### Table of density of states near the Fermi level, maximum atomic spin moment and degree of spin polarisation near the Fermi level for crystals that contain chromium

The table lists the density of states near the Fermi level, maximum atomic spin moment and degree of spin polarisation near the Fermi level of 11 crystals that contain chromium, calculated with LAK in VASP. Before these calculations, the crystal structures were relaxed with PBEsol.

| crystal | structure | DOS within 0.2 eV of the Fermi level (states/eV per atom) | max. spin moment of an atom (μB) | degree of spin polarisation (%) |
|---|---|---|---|---|
| CrFeTe2 | P-3m1 | 1.16 | 3.3 | 51 |
| ZrCrN2 | P-3m1 | 0.23 | 2.5 | 19 |
| CrW2CO2 | Amm2 | 0.44 | 3.3 | 24 |
| CrW3CN3 | Pm | 0.22 | 2.5 | 37 |
| CrN | rock salt | 0.39 | 2.8 | 75 |
| Cr2BiSb3 | Pm | 0.29 | 3.3 | 17 |
| Cr2InCuSe6 | R3 | 0.37 | 2.9 | 60 |
| HfCrCN | P4/mmm | 0.21 | 2.6 | 37 |
| NbCr2N3 | Immm | 0.24 | 2.6 | 11 |
| CaLa2CrO6 | R-3 | 0.51 | 2.1 | 100 |
| Cr4AlSnC2 | P-6m2 | 0.44 | 2.3 | 6 |

The values showed no evident connection between density of states near the Fermi level and maximum atomic spin moment.

These calculations did not show whether all of these crystals can be made, and some exist only on paper.